Computed Young's modulus and elastic constant C44 across crystals of space group I-42m

We report here the Young's modulus and elastic constant C44 of 20 crystals of space group I-42m. Each value comes from a PBEsol calculation run in the unnamed plane-wave code.

```
crystal	Young's modulus (GPa)	C44 (GPa)
HfCo4Ge6	170	74
Zn2AlCuS4	93	49
Cu2HgSiS4	82	40
Ga4GeSb2Te	76	38
Zn2AlAgS4	75	38
Mg2InCuS4	58	30
Cu2AgPSe4	57	25
Cu2HgGeTe4	56	30
Mg2ZnHgS4	55	29
Mg2GaAgS4	53	27
Mg2AlAgS4	53	27
In4GeSb2Se	52	26
LiMg2GaS4	51	30
Cu2AgSbSe4	50	25
CdAu2SiTe4	44	24
KMg2GaS4	44	21
Mn2AlAgO4	43	24
Ag2HgSnSe4	37	20
AlNi2AgTe4	32	14
AlCu2AgTe4	26	13
```

The highest Young's modulus in the table belongs to HfCo4Ge6, at 170 GPa, and the lowest to AlCu2AgTe4, at 26 GPa. There is a general tendency for the elastic constant C44 to be higher in crystals whose Young's modulus is higher. Against this trend, Cu2AgPSe4 has a higher Young's modulus than LiMg2GaS4 (57 GPa versus 51 GPa), and still the elastic constant C44 of Cu2AgPSe4 is lower: 25 GPa against 30 GPa.